## Crystals of space group P-43m: calculated formation energy, density and volume per atom

The table below lists the formation energy, density and volume per atom of 9 crystals of space group P-43m, calculated with MS-PBEl in VASP 6.6.1.

```
crystal    formation energy (eV/atom)  density (g/cm³)  volume per atom (Å³)
Ga4Sb3P                       -0.1584             5.26                 26.63
In7Au4Sn                      -0.3028            10.04                 23.58
Ga4SbP3                       -0.2769             4.53                 22.62
In7CuAu4                      -0.2226            10.20                 22.46
Mg3Cd5Si4                      0.1024             4.77                 21.67
In7Au4Pd                      -0.2563            10.36                 22.67
MgCd7Si4                       0.2213             5.83                 21.93
Mg7CdSi4                      -0.1007             2.54                 21.54
In7Au4Sb                      -0.2846             9.93                 23.87
```

Crystals with a higher formation energy tend to have a smaller volume per atom. An exception is Ga4Sb3P: its formation energy (-0.1584 eV/atom) is higher than that of Ga4SbP3 (-0.2769 eV/atom), yet its volume per atom (26.63 Å³) is larger than that of Ga4SbP3 (22.62 Å³). Of all entries, Ga4Sb3P shows the largest volume per atom, 26.63 Å³, and Mg7CdSi4 the smallest, 21.54 Å³.